Crystals that contain fluorine: density, minimum direct gap and volume per atom

Using LDA+U in SIESTA 5.4.2, I worked out the density, minimum direct gap and volume per atom for 8 crystals that contain fluorine, and these calculated values make up the table below. The mean atomic mass in the table is not a calculated result, as it follows directly from the chemical formula.

<table>
<tr><th>crystal</th><th>structure</th><th>density (g/cm³)</th><th>mean atomic mass (u)</th><th>minimum direct gap (eV)</th><th>volume per atom (Å³)</th></tr>
<tr><td>Ti2BrN2F</td><td>Pmm2</td><td>4.31</td><td>37.1</td><td>1.089</td><td>14.3</td></tr>
<tr><td>BaAgSF</td><td>P4/nmm</td><td>6.27</td><td>74.1</td><td>1.565</td><td>19.6</td></tr>
<tr><td>BaCuSF</td><td>P4/nmm</td><td>5.83</td><td>63.0</td><td>1.898</td><td>17.9</td></tr>
<tr><td>FeF2</td><td>rutile</td><td>4.48</td><td>31.3</td><td>2.302</td><td>11.6</td></tr>
<tr><td>MnF2</td><td>rutile</td><td>4.11</td><td>31.0</td><td>3.312</td><td>12.5</td></tr>
<tr><td>NiF2</td><td>rutile</td><td>5.07</td><td>32.2</td><td>3.607</td><td>10.5</td></tr>
<tr><td>ZnF2</td><td>rutile</td><td>5.15</td><td>34.5</td><td>3.901</td><td>11.1</td></tr>
<tr><td>MgF2</td><td>rutile</td><td>3.24</td><td>20.8</td><td>6.837</td><td>10.6</td></tr>
</table>

Looking at the minimum direct gap, the two ends of the range are MgF2 at 6.837 eV and Ti2BrN2F at 1.089 eV. In most cases a larger minimum direct gap goes with a smaller volume per atom. One exception concerns BaAgSF and Ti2BrN2F. The minimum direct gap is larger for BaAgSF (1.565 eV) than for Ti2BrN2F (1.089 eV), while the volume per atom of BaAgSF, at 19.6 Å³, is larger than that of Ti2BrN2F, at 14.3 Å³.